### Calculated formation energy, transverse speed of sound and bulk modulus of crystals that contain oxygen

Calculated values of formation energy, transverse speed of sound and bulk modulus for 9 crystals that contain oxygen follow. Method: PBEsol. Program: Quantum ESPRESSO.

| crystal | structure | formation energy (eV/atom) | transverse speed of sound (km/s) | bulk modulus (GPa) |
|---|---|---|---|---|
| SrTiO3 | cubic perovskite | -3.28 | 4.8 | 184.42 |
| CaMgO2 | R-3m | -2.85 | 5.0 | 131.93 |
| Y2AsPO8 | I-4m2 | -2.77 | 3.6 | 139.60 |
| LaNbSiGeO8 | I-4m2 | -2.58 | 3.2 | 173.60 |
| AlGa2InO6 | R3 | -2.12 | 3.9 | 203.38 |
| Na2InH4ClO4 | P4/nmm | -1.39 | 2.1 | 30.49 |
| Na2O | antifluorite | -1.21 | 3.6 | 48.66 |
| Rb2HgO2 | I4/mmm | -1.09 | 1.5 | 28.03 |
| CO2 | P3_221 | -0.88 | 6.9 | 196.45 |

Across these crystals, transverse speed of sound and formation energy vary without a clear connection. CO2 has the highest formation energy in the table (-0.88 eV/atom), SrTiO3 the lowest formation energy (-3.28 eV/atom).